### Table of maximum atomic spin moment and density of states near the Fermi level for sheets that contain vanadium

This table contains calculated values of the maximum atomic spin moment and density of states near the Fermi level for 15 sheets that contain vanadium. The calculations were made with LDA in GPAW 26.7.0. Relaxation of the crystal structures had been carried out with PBE+D3(BJ) in advance.

| crystal | form | max. spin moment of an atom (μB) | DOS within 0.2 eV of the Fermi level (states/eV per atom) |
|---|---|---|---|
| TiVTe2Se2 | single layer | 0.96 | 0.662 |
| HfVTe4 | single layer | 1.26 | 0.605 |
| ZrVTe2Se2 | 2 layers | 1.06 | 0.608 |
| VSnS4 | single layer | 0.61 | 0.477 |
| HfVS4 | 4 layers | 0.66 | 0.591 |
| TaVSnS6 | 2 layers | 0.88 | 0.479 |
| VAsBr | parallel, As over a hollow | 0.48 | 0.995 |
| NbVSnS6 | single layer | 0.41 | 0.544 |
| Hf2VSe6 | single layer | 1.07 | 0.532 |
| VSe2 | 4 layers | 0.00 | 0.774 |
| VSnSe4 | single layer | 0.04 | 0.447 |
| VS2 | parallel, S over a hollow | 0.14 | 0.936 |
| VPtSe3S | 2 layers | 0.85 | 0.500 |
| VRhGe2Te6 | single layer | 1.82 | 0.583 |
| VCl3 | single layer | 1.78 | 1.010 |

- Among the crystals listed, the density of states near the Fermi level is highest for VCl3 at 1.010 states/eV per atom and lowest for VSnSe4 at 0.447 states/eV per atom.
- Sorting by the density of states near the Fermi level does not bring the maximum atomic spin moment into any recognisable order.
- Crystals that contain tin, 4 in number, have a mean density of states near the Fermi level of 0.487 states/eV per atom. For the others the mean is 0.709 states/eV per atom.